# Results for crystals of three elements: volume per atom, maximum zone-centre phonon frequency without LO shift and density

The following table gives calculated values of the volume per atom, maximum zone-centre phonon frequency without LO shift and density for 15 crystals of three elements. All calculations were carried out with Stillinger-Weber in LAMMPS 22 Jul 2025.

```
crystal,structure,volume per atom (Å³),"max. phonon at Γ, no LO shift (cm⁻¹)",density (g/cm³)
HgCdSe2,P-4m2,27.91,243.30,7.0
Zn2HgS3,I2_12_12_1,20.32,507.16,5.8
CdHg2S3,P3m1,25.03,368.23,6.7
Zn3Te2Se,Imm2,26.44,311.06,5.6
CdHg2Te3,P3m1,33.79,197.79,7.3
ZnCd3Te4,P3m1,32.44,260.97,5.8
ZnCd3Se4,P-43m,26.40,297.43,5.6
Zn4CdS5,I-4m2,20.72,464.44,4.3
Cd5Te4Se,I-4,32.62,229.46,5.9
Zn5TeS4,R3m,21.77,452.78,4.4
Cd5Te2S3,I-4m2,28.21,374.13,5.4
Hg5SeS4,R3m,25.69,345.90,7.8
Hg5Se2S3,R3m,26.27,343.03,7.9
ZnCd3Te4,Pm,32.49,254.72,5.8
Hg4Se3S,P-43m,27.35,328.25,8.1
```

- Where the maximum zone-centre phonon frequency without LO shift was higher, the volume per atom was mostly smaller.
- An exception was found in Cd5Te2S3 and ZnCd3Se4. Although the maximum zone-centre phonon frequency without LO shift was higher for Cd5Te2S3 (374.13 cm⁻¹) than for ZnCd3Se4 (297.43 cm⁻¹), the volume per atom of Cd5Te2S3 was larger: 28.21 Å³ against 26.40 Å³.
- Of all the crystals listed, Zn2HgS3 had the highest maximum zone-centre phonon frequency without LO shift and CdHg2Te3 the lowest.
- The 8 crystals that contain sulfur had a mean maximum zone-centre phonon frequency without LO shift of 397.99 cm⁻¹, the others one of 256.39 cm⁻¹.